# Lattice parameter a and band gap computed for crystals of space group F-43m that contain oxygen

For 9 crystals of space group F-43m that contain oxygen I have put together the lattice parameter a and band gap below. None of these numbers are measured. They come from r2SCAN calculations run in the unnamed code. The mean atomic mass column did not need any calculation, since it comes straight from the chemical formula.

| crystal | a (Å) | mean atomic mass (u) | band gap (eV) |
|---|---|---|---|
| Cu8Se3O | 9.9355 | 63.4 | 1.4 |
| Cd4SiSnO8 | 8.9498 | 51.7 | 1.2 |
| BaSrZrNbO6 | 8.2450 | 50.5 | 0.0 |
| BaSrHfTiO6 | 8.0950 | 54.7 | 3.0 |
| BaCaHfTiO6 | 8.0545 | 50.0 | 3.0 |
| K2InBO4 | 7.9780 | 33.5 | 2.7 |
| LaNbAlPbO6 | 7.8486 | 56.2 | 0.0 |
| ZnSO4 | 7.7893 | 26.9 | 5.3 |
| K2GaBO4 | 7.5472 | 27.8 | 4.2 |

As a rough guide, the crystals whose mean atomic mass is higher are mostly also the ones whose lattice parameter a is larger. An example that does not fit is LaNbAlPbO6, whose mean atomic mass of 56.2 u is higher than the 50.5 u of BaSrZrNbO6, while its lattice parameter a, at 7.8486 Å, is smaller than the 8.2450 Å of BaSrZrNbO6. The lattice parameter a ranges from 7.5472 Å for K2GaBO4 up to 9.9355 Å for Cu8Se3O.